## Volumes per atom in crystals that contain platinum

Listed are 21 crystals that contain platinum with their volumes per atom, as calculated with r2SCAN in VASP. The mean atomic mass is not a calculated result but follows from the chemical formula. Some of these crystals exist only on paper, and calculations of this kind cannot show whether all of them can be made.

| crystal | mean atomic mass (u) | volume per atom (Å³) |
|---|---|---|
| Al4Co2Pt (Cm) | 60 | 13.10 |
| Ni3PtSi4 (Cmc2_1) | 60 | 12.76 |
| CoPt2Si6 (P-3m1) | 69 | 14.73 |
| Cu2Pt2TeS3 (I4/mmm) | 93 | 16.66 |
| MnPtSi (half-Heusler) | 93 | 16.49 |
| Ni2Pt2SiGe3 (Pm) | 94 | 14.59 |
| RbPt2S3 (R-3m) | 95 | 24.47 |
| NiCuPtMo9 (P4mm) | 98 | 14.79 |
| NbPtSi (Pnma) | 105 | 15.19 |
| Nb3Pt3Si2GeSn (Pm) | 111 | 17.50 |
| Na2PtI6 (Fm-3m) | 111 | 38.35 |
| PdPtSe2 (P-3m1) | 115 | 18.66 |
| Pt2W3Si4 (C2/m) | 117 | 14.43 |
| Y4Pt4Ge3Sn (P-43m) | 123 | 22.57 |
| Ni2Pt2W (C2/m) | 138 | 13.44 |
| TiPt6Si2 (P-6) | 142 | 15.00 |
| Hf2AlPt (Pmmm) | 145 | 18.04 |
| LiPt3 (Cu3Au type) | 148 | 14.27 |
| Pt3Te4 (R-3m) | 157 | 24.42 |
| Ag2Pt3 (C2/m) | 160 | 16.01 |
| PtIrRuW (Pmm2) | 168 | 14.63 |

No consistent connection between volume per atom and mean atomic mass appears in the table. The volume per atom of RbPt2S3 (24.47 Å³) is close to that of Pt3Te4 (24.42 Å³), while the mean atomic mass is 95 u and 157 u respectively.